Table of maximum atomic spin moment and distance to the site's neighbours for point defects in crystals that contain manganese

The table below lists the maximum atomic spin moment and distance to the site's neighbours of 12 point defects in crystals that contain manganese, calculated with PBEsol in VASP 6.6.1.

| crystal | crystal structure | defect | max. spin moment of an atom (μB) | mean distance to neighbours (Å) |
|---|---|---|---|---|
| MnNiO3 | R-3 | Cd-doped, cell of 40 atoms | 2.5 | 2.20 |
| MnNi | CsCl type | Cu-doped, cell of 32 atoms | 3.4 | 2.51 |
| MnCoP | Pnma | 25% B | 2.6 | 2.23 |
| MnP2O6 | P-31m | N-doped, cell of 27 atoms | 4.5 | 1.71 |
| MnCuSb | half-Heusler | Bi-doped, cell of 24 atoms | 3.9 | 2.65 |
| NaMnSb | P4/nmm | Fe-doped, cell of 24 atoms | 3.5 | 2.63 |
| MnAuSn | half-Heusler | 12.5% Zn | 3.9 | 2.70 |
| Mn2Ni5Pt | P4/mmm | 20% Cu | 3.3 | 2.51 |
| MnZn | CsCl type | 25% Ga | 2.6 | 2.54 |
| Mn2CrO4 | C2/c | Cl-doped, cell of 28 atoms | 4.2 | 2.40 |
| Mn6Ni16P7 | Fm-3m | Cl-doped, cell of 29 atoms | 3.4 | 2.23 |
| MnCo4Ni3 | P-4m2 | 6.25% Fe | 3.0 | 2.45 |

For the crystals listed, the maximum atomic spin moment and the distance to the site's neighbours appear to be unrelated in any clear way.